The table lists change in volume per atom and distance to the site's neighbours for 14 point defects in crystals that contain arsenic, calculated at the PET-OMAD-S+D3(BJ) level with UPET 0.3.1.

\begin{tabular}{lrrrr}
\hline
crystal & crystal structure & defect & change in volume (\%) & mean distance to neighbours (Å) \\
\hline
GaIn2AsP2 & P3m1 & 12.5\% Te & 3.16 & 2.7492 \\
GaBAs2 & R3m & Si-doped, cell of 28 atoms & -0.56 & 2.3109 \\
MgSiAs2 & I-42d & Te-doped, cell of 32 atoms & 1.60 & 2.6902 \\
Al2AsP & R3m & Ge-doped, cell of 28 atoms & 0.53 & 2.4031 \\
Al7GaAs4P4 & Pmm2 & 25\% Ge & 0.73 & 2.4294 \\
AlBAs2 & R3m & C-doped, cell of 28 atoms & -4.74 & 1.5663 \\
AlGa2SbAs2 & P3m1 & 5.56\% Zn & -0.22 & 2.4869 \\
InAs & zinc blende & Ga-doped, cell of 32 atoms & -1.36 & 2.4564 \\
Ga3SbAs2 & P3m1 & Ge-doped, cell of 24 atoms & -0.04 & 2.3984 \\
Al3BAs4 & Amm2 & Ge-doped, cell of 32 atoms & 2.68 & 2.5074 \\
AlAs & wurtzite & 12.5\% Zn & -0.05 & 2.4178 \\
Al4InAs2P3 & Imm2 & Ge-doped, cell of 30 atoms & -0.13 & 2.3522 \\
In5As4P & R3m & Sn-doped, cell of 30 atoms & 0.29 & 2.6086 \\
Al4As2PN & Cm & Sb-doped, cell of 32 atoms & 2.08 & 2.5650 \\
\hline
\end{tabular}

Where the change in volume per atom is larger, the distance to the site's neighbours is mostly larger too. The tendency does not hold for Ge-doped Al2AsP and AlGa2SbAs2 with 5.56% Zn. With a larger change in volume per atom (0.53 % against −0.22 %), Ge-doped Al2AsP still has a smaller distance to the site's neighbours (2.4031 Å against 2.4869 Å). The changes in volume per atom span −4.74 % (C-doped AlBAs2) to 3.16 % (GaIn2AsP2 with 12.5% Te).